The following table brings together 10 crystals that contain magnesium, with formation energy and minimum direct gap for each, as calculated with PBE in the unnamed program.

| crystal | formation energy (eV/atom) | minimum direct gap (eV) |
|---|---|---|
| Mg7HgSe2S6 (Cm) | -1.23 | 1.9 |
| Mg3As2 (Pn-3m) | -0.47 | 0.6 |
| MgS2 (P6_3/mmc) | -0.85 | 1.0 |
| Mg2PbSe2S (P-3m1) | -1.02 | 1.5 |
| MgZn6O7 (C2/m) | -1.47 | 1.3 |
| MgSe (zinc blende) | -1.25 | 2.6 |
| MgSe (R3m) | -1.26 | 2.6 |
| MgPb2TeSe2 (Immm) | -0.66 | 1.3 |
| MgPbSe2 (P3m1) | -0.79 | 1.7 |
| MgCd3HgTe5 (Imm2) | -0.48 | 0.5 |

In most cases, the crystals with the higher formation energy turn out to be the ones with the smaller minimum direct gap. The comparison between Mg7HgSe2S6 and MgZn6O7 breaks the pattern. The formation energy is -1.23 eV/atom for Mg7HgSe2S6 and -1.47 eV/atom for MgZn6O7, but the minimum direct gap of Mg7HgSe2S6, 1.9 eV, is larger than the 1.3 eV found for MgZn6O7. Of all the crystals listed, Mg3As2 has the highest formation energy, namely -0.47 eV/atom, and MgZn6O7 the lowest, namely -1.47 eV/atom.